The table below lists the density of states near the Fermi level, volume per atom and density of 10 crystals that contain nitrogen, all calculated with PBE in Quantum ESPRESSO 7.5.

```
crystal           DOS within 0.2 eV of the Fermi level (states/eV per atom)  volume per atom (Å³)  density (g/cm³)
HfTiVN3 (P3m1)                                                        0.505                10.060              8.8
MoN (P6_3/mmc)                                                        0.393                10.070              9.1
WMo3N4 (P2/m)                                                         0.444                10.084             10.9
TiNbRuN3 (P3m1)                                                       0.352                10.212              7.7
Hf2Ti2VN5 (R-3m)                                                      0.469                10.290              9.3
Ta2NbN3 (P-6)                                                         0.107                11.541             11.9
SrN2 (I4/mmm)                                                         0.522                15.496              4.1
Hf4Cr2CN (P-3m1)                                                      0.612                15.604             11.2
Cu2PbPN (P4/mmm)                                                      0.658                16.323              7.7
CdGeBiN (P3m1)                                                        0.179                24.225              7.0
```

A quick scan shows that the density of states near the Fermi level ranges from 0.107 states/eV per atom for Ta2NbN3 up to 0.658 states/eV per atom for Cu2PbPN. Within this table, knowing the density of states near the Fermi level of a crystal does not help to predict its volume per atom in any clear way. Here is another way to group the data. Taking only the 3 crystals that contain hafnium, the mean density of states near the Fermi level is 0.529 states/eV per atom. All the others give 0.379 states/eV per atom.